The following data cover 10 crystals of space group Pmmm that contain nitrogen. For each crystal they give the volume per atom, Young's modulus and transverse speed of sound, calculated with PET-OMat-S in UPET.

\begin{tabular}{lrrr}
\hline
crystal & volume per atom (Å³) & Young's modulus (GPa) & transverse speed of sound (km/s) \\
\hline
YSc2AlN4 & 11.65 & 313.7 & 5.2 \\
Sc4GaInN6 & 11.53 & 283.1 & 4.6 \\
YSc2GaN4 & 11.98 & 261.3 & 4.4 \\
YSc2InN4 & 12.75 & 266.2 & 4.3 \\
Zr5TiN6 & 11.76 & 330.2 & 4.3 \\
Zr5CrN6 & 11.68 & 316.3 & 4.2 \\
VCr3N4 & 8.76 & 290.9 & 4.2 \\
Li5MoAsPN & 12.99 & 133.2 & 3.9 \\
Hf2TiNbN4 & 11.03 & 339.0 & 3.5 \\
Be3BiN & 13.07 & 110.4 & 2.6 \\
\hline
\end{tabular}

Be3BiN shows the largest volume per atom in the table, with 13.07 Å³. VCr3N4 lies at the other end, with 8.76 Å³. The data show a tendency for the volume per atom and the Young's modulus to move in opposite directions. A crystal with a larger volume per atom mostly has a lower Young's modulus. Zr5TiN6 runs against this tendency when compared with Sc4GaInN6. Its volume per atom is larger, with 11.76 Å³ as opposed to 11.53 Å³. Its Young's modulus, however, is higher, with 330.2 GPa as opposed to 283.1 GPa. Moving one element down its group gives the series YSc2AlN4 11.65 Å³, YSc2GaN4 11.98 Å³, YSc2InN4 12.75 Å³. The volume per atom goes up with each step.